Below we give the mean nearest-neighbour distance, minimum direct gap and ionisation energy for 11 films that contain aluminium, as calculated with PBE in the unnamed plane-wave code.

```
crystal             crystal structure    film  mean nearest-neighbour distance (Å)  minimum direct gap (eV)  ionisation energy (eV)
AlGa2In2Sb5(11-20)                R3m   6.8 Å                                 2.74                    0.499                    4.66
Al2BiAs(11-20)                   P3m1   8.6 Å                                 2.54                    1.190                    4.70
Al3GaInAs5(11-20)                 R3m   8.2 Å                                 2.48                    1.391                    5.18
AlAgSe2(110)                    I-42d   6.4 Å                                 2.42                    1.593                    5.84
Al4SbAsP2(11-20)                  R3m  10.1 Å                                 2.41                    0.828                    4.98
AlP(10-10)                   wurtzite  16.8 Å                                 2.35                    1.940                    5.68
YScAlInN4(010)                     Cm   7.0 Å                                 1.98                    1.468                    4.20
MgAlInO4(11-20)                   R3m   5.0 Å                                 1.91                    1.647                    5.60
ScAlMgO4(11-20)                   R3m   4.9 Å                                 1.91                    3.323                    5.43
AlN(110)                  zinc blende  18.6 Å                                 1.88                    2.887                    5.64
AlGaO3(11-20)                     R-3   9.9 Å                                 1.86                    2.234                    7.05
```

The table spans mean nearest-neighbour distance values between 1.86 Å, for AlGaO3(11-20), and 2.74 Å, for AlGa2In2Sb5(11-20). A larger minimum direct gap mostly goes with a smaller mean nearest-neighbour distance in this set. One exception is Al3GaInAs5(11-20): its minimum direct gap is larger than that of Al4SbAsP2(11-20) (1.391 eV against 0.828 eV), yet its mean nearest-neighbour distance is larger (2.48 Å against 2.41 Å).